Computed density, volume per atom and band gap of selected crystals of space group Cm

For 12 crystals of space group Cm, the density, volume per atom and band gap were computed with LDA, using CP2K. The results are given in the table. Keep in mind that the mean atomic mass is taken from the formula and is not an outcome of the calculations.

\begin{tabular}{lrrrr}
\hline
crystal & density (g/cm³) & volume per atom (Å³) & band gap (eV) & mean atomic mass (u) \\
\hline
In3Ag3TeSe5 & 7.50 & 21.98 & 0.0 & 99.21 \\
Ge2BiSbTeSe4 & 6.40 & 26.50 & 0.0 & 102.16 \\
ScInTe3 & 6.13 & 29.38 & 0.0 & 108.52 \\
Cd4TeSe3 & 5.83 & 28.98 & 0.2 & 101.77 \\
Ga4InSb5 & 5.73 & 29.04 & 0.0 & 100.25 \\
Ge5Sn & 5.66 & 23.56 & 0.0 & 80.31 \\
Ga5InSb3As3 & 5.65 & 25.82 & 0.0 & 87.79 \\
Al4InSb5 & 4.70 & 29.39 & 0.9 & 83.15 \\
Zn4SeS3 & 4.66 & 19.46 & 1.8 & 54.58 \\
Mg3Zn2CdO6 & 4.64 & 12.29 & 1.4 & 34.34 \\
Si3GeSn2 & 4.59 & 23.76 & 0.0 & 65.72 \\
Zn2AlAgS3O & 4.55 & 17.22 & 1.0 & 47.22 \\
\hline
\end{tabular}

Looking at the volume per atom column, the largest value is 29.39 Å³ for Al4InSb5 and the smallest is 12.29 Å³ for Mg3Zn2CdO6. The volume per atom and the mean atomic mass tend to go together in this table: a larger volume per atom usually comes with a higher mean atomic mass.

The trend does not hold for Al4InSb5 and Ge2BiSbTeSe4. The volume per atom is 29.39 Å³ for Al4InSb5 and 26.50 Å³ for Ge2BiSbTeSe4, while the mean atomic mass is 83.15 u and 102.16 u respectively, so the mean atomic mass of Al4InSb5 is lower. Another exception is found for Si3GeSn2 and In3Ag3TeSe5. With 23.76 Å³, Si3GeSn2 has a larger volume per atom than In3Ag3TeSe5 with 21.98 Å³, while the mean atomic mass of Si3GeSn2 (65.72 u) is lower than that of In3Ag3TeSe5 (99.21 u).

One should expect band gaps from LDA to be smaller than measured band gaps.